## Work function and density of states near the Fermi level for a set of films that contain tantalum

Consider 19 films that contain tantalum. For each of them, work function and density of states near the Fermi level were calculated with PBE, using Quantum ESPRESSO, and the results are collected in the table. All geometries come from an earlier relaxation with PBEsol.

| crystal | crystal structure | film | work function (eV) | DOS within 0.2 eV of the Fermi level (states/eV per atom) |
|---|---|---|---|---|
| Ti3Ta(10-10) | – | 10 Å, Ta at the surface | 4.76 | 1.56 |
| TaCo3(111) | Cu3Au type | 8.3 Å | 4.91 | 1.50 |
| TaNb3(110) | – | 12 Å, Nb at the surface | 4.59 | 1.32 |
| TaVRu2(110) | P4/mmm | 8.3 Å | 4.71 | 1.09 |
| Ta5Nb9Au6(110) | – | 12 Å, Au at the surface | 4.61 | 1.04 |
| TiTaCo2Si2(100) | Pmn2_1 | 3.6 Å | 4.46 | 0.94 |
| Ta7Ru2W5(100) | – | 11 Å, Ru at the surface | 3.96 | 0.86 |
| ZrTaN(100) | – | 8 Å, Zr at the surface | 3.80 | 0.84 |
| TaNbW2Mo2(010) | Amm2 | 9.0 Å | 4.60 | 0.78 |
| TaGe2(0001) | P6_222 | 11.2 Å | 4.30 | 0.71 |
| TiTaSi2(010) | – | 8 Å, Ta at the surface | 3.88 | 0.70 |
| HfTaSi4(0001) | – | 9 Å, Hf at the surface | 3.54 | 0.59 |
| Ta6Ga2InC3(10-10) | – | 8 Å, In at the surface | 4.17 | 0.56 |
| Ta2AlGa(110) | Pmmm | 11.6 Å | 4.59 | 0.52 |
| TaVC2(10-10) | R-3m | 5.3 Å | 4.26 | 0.49 |
| Ta2VC3(110) | I4/mmm | 4.4 Å | 3.44 | 0.45 |
| Ta2WN3(10-10) | – | 9 Å, N at the surface | 4.59 | 0.45 |
| TaC(001) | rock salt | 6.7 Å | 3.48 | 0.33 |
| Ta2NbC3(001) | I4/mmm | 13.3 Å | 3.68 | 0.30 |

- As a rule, though not without exceptions, a larger work function goes together with a higher density of states near the Fermi level in this table.
- Against the tendency, Ta2WN3(10-10) combines a larger work function than ZrTaN(100) (4.59 eV against 3.80 eV) with a density of states near the Fermi level that is lower (0.45 states/eV per atom against 0.84 states/eV per atom).
- Both Ta5Nb9Au6(110) and Ta2WN3(10-10) have close values of work function (4.61 eV and 4.59 eV), yet Ta5Nb9Au6(110) has a density of states near the Fermi level of 1.04 states/eV per atom and Ta2WN3(10-10) one of 0.45 states/eV per atom.